### Change in volume per atom and distance to the site's neighbours of point defects in crystals that contain silver

This table lists the change in volume per atom and distance to the site's neighbours of 19 point defects in crystals that contain silver. All values were calculated with MACE-MPA-0 in MACE.

<table>
<tr><th>crystal</th><th>crystal structure</th><th>defect</th><th>change in volume (%)</th><th>mean distance to neighbours (Å)</th></tr>
<tr><td>Ag</td><td>C2/m</td><td>12.5% Pt</td><td>−2.6</td><td>2.9169</td></tr>
<tr><td>In2Ag2Se3S</td><td>C2</td><td>Ge-doped, cell of 32 atoms</td><td>−1.3</td><td>2.4304</td></tr>
<tr><td>InAg5Sn2</td><td>Pmm2</td><td>12.5% Ga</td><td>−1.3</td><td>2.9857</td></tr>
<tr><td>CuAg11Sn4</td><td>Fmm2</td><td>Ga-doped, cell of 32 atoms</td><td>−1.2</td><td>2.9390</td></tr>
<tr><td>InAgS2</td><td>I-42d</td><td>Zn-doped, cell of 32 atoms</td><td>−1.1</td><td>2.4097</td></tr>
<tr><td>Y2CoAgSb2</td><td>R3m</td><td>25% Pt</td><td>−0.8</td><td>2.8563</td></tr>
<tr><td>Ag5Pb2O6</td><td>P-31m</td><td>C-doped, cell of 26 atoms</td><td>−0.8</td><td>2.1775</td></tr>
<tr><td>In2CuAgTe4</td><td>I-4</td><td>Ti-doped, cell of 32 atoms</td><td>−0.8</td><td>2.7032</td></tr>
<tr><td>Ag2O</td><td>P4_2/nnm</td><td>N-doped, −1.6% biaxial strain in the (001) plane, cell of 24 atoms</td><td>−0.2</td><td>2.0290</td></tr>
<tr><td>Ga2CuAgTe2Se2</td><td>C2</td><td>25% Zn</td><td>−0.2</td><td>2.5725</td></tr>
<tr><td>ZrAg5</td><td>P4/mmm</td><td>Mg-doped, cell of 24 atoms</td><td>0.3</td><td>3.0237</td></tr>
<tr><td>Ag2HgSnSe2S2</td><td>C2</td><td>As-doped, cell of 32 atoms</td><td>0.6</td><td>2.5776</td></tr>
<tr><td>Cu3Ag</td><td>C2/m</td><td>3.7% Pd</td><td>0.8</td><td>2.7023</td></tr>
<tr><td>CsIn2Ag2As3</td><td>P-4m2</td><td>12.5% Sn, −0.75% biaxial strain in the (001) plane</td><td>0.9</td><td>2.9985</td></tr>
<tr><td>SrAg4Sb2</td><td>R-3m</td><td>6.25% Cd</td><td>0.9</td><td>3.2283</td></tr>
<tr><td>Al2CuAg</td><td>P-6m2</td><td>11.1% In</td><td>1.7</td><td>2.9260</td></tr>
<tr><td>LiAgF2</td><td>I-42d</td><td>Zn-doped, cell of 32 atoms</td><td>1.9</td><td>1.9434</td></tr>
<tr><td>AlAgHg2S4</td><td>I-42m</td><td>Pb-doped, cell of 40 atoms</td><td>2.2</td><td>2.8916</td></tr>
<tr><td>Al6Ag</td><td>C2/m</td><td>8.33% Pb</td><td>10.0</td><td>3.2232</td></tr>
</table>

The distance to the site's neighbours ranges from 1.9434 Å for Zn-doped LiAgF2 to 3.2283 Å for SrAg4Sb2 with 6.25% Cd. We see no clear connection between the distance to the site's neighbours and the change in volume per atom of these crystals. If you separate the 3 crystals that contain aluminium from the others, their mean distance to the site's neighbours is 3.0136 Å, against 2.6559 Å for the remainder. SrAg4Sb2 with 6.25% Cd (3.2283 Å) and Al6Ag with 8.33% Pb (3.2232 Å) are close in distance to the site's neighbours, but their changes in volume per atom differ clearly, at 0.9 % and 10.0 %.